Formation energy, volume per atom and band gap on the k-point mesh of crystals of space group C2/c that contain fluorine

For 17 crystals of space group C2/c that contain fluorine, we calculated formation energy, volume per atom and band gap on the k-point mesh with PBE+U in VASP. The results are in the table. Zero stands for any gap under 0.1 eV. The mean atomic mass is not a calculated result. It follows from the formula.

```
crystal    formation energy (eV/atom)  mean atomic mass (u)  volume per atom (Å³)  gap on the k-point mesh (eV)
CoBiO2F2                        −1.94                 56.32                 13.46                          1.40
NiBiO2F2                        −1.78                 56.28                 13.28                          0.25
V2TlPbF9                        −2.93                 52.65                 15.46                          2.03
VAg2O3F                         −1.60                 47.67                 15.55                          1.62
CrAg2F5                         −2.16                 45.34                 14.60                          1.58
MnCdAgF6                        −2.31                 43.25                 14.85                          0.69
BaYNiF7                         −3.69                 41.79                 14.60                          4.59
LiCr2PbF9                       −2.99                 37.62                 13.57                          3.23
RbNi2F6                         −2.37                 35.20                 15.06                          1.55
CoCu2F5                         −1.86                 35.13                 12.35                          0.00
FeCu2F5                         −1.95                 34.74                 12.67                          0.00
NaCrCu2F7                       −2.39                 30.46                 12.96                          0.00
TiFeO2F2                        −2.97                 28.95                 11.94                          2.65
ScVO2F2                         −3.33                 27.65                 13.68                          1.97
LiCrFeF6                        −2.95                 25.42                 11.46                          2.85
LiCrF4                          −3.08                 22.49                 12.93                          3.84
Li2CoF5                         −2.73                 20.98                 10.69                          2.14
```

Of all crystals here, VAg2O3F has the largest volume per atom (15.55 Å³) and Li2CoF5 the smallest volume per atom (10.69 Å³). A higher mean atomic mass tends to go with a larger volume per atom. NiBiO2F2 and RbNi2F6 break the trend. With 56.28 u, the mean atomic mass of NiBiO2F2 is higher than the 35.20 u of RbNi2F6. The volume per atom of NiBiO2F2 is smaller, though: 13.28 Å³ against 15.06 Å³. The same holds for CoBiO2F2 and MnCdAgF6. CoBiO2F2 has a higher mean atomic mass than MnCdAgF6 (56.32 u and 43.25 u). Its volume per atom, however, is smaller (13.46 Å³ and 14.85 Å³). Crystals that contain silver (3 of them) average 15.00 Å³ in volume per atom, the rest 13.15 Å³.